**Computed band gaps for a set of crystals of space group Cmm2**

For 6 crystals of space group Cmm2 we collect here the band gaps, obtained from calculations with HSE03 in VASP. These calculations start from structures previously relaxed with r2SCAN. The mean atomic mass is included for reference. It comes from the formula, not from the calculations.

```
crystal      band gap (eV)  mean atomic mass (u)
Mg2BiSb3O12           1.92                  45.3
In8Te6SeS             0.24                 112.2
Hf2TiSiO8             3.45                  46.7
Hf2SiSnO8             4.47                  52.6
SiGe7                 0.43                  67.1
Mg2Bi3SbO12           1.07                  55.0
```

The band gap spans a range from 0.24 eV for In8Te6SeS to 4.47 eV for Hf2SiSnO8. There is a general tendency for the band gap to be smaller where the mean atomic mass is higher. One exception is Hf2SiSnO8: its mean atomic mass of 52.6 u is higher than that of Mg2BiSb3O12 (45.3 u), but its band gap, 4.47 eV, is larger than the 1.92 eV of Mg2BiSb3O12. For the 3 crystals that contain silicon, the band gap averages 2.78 eV. The other crystals in the table average 1.08 eV.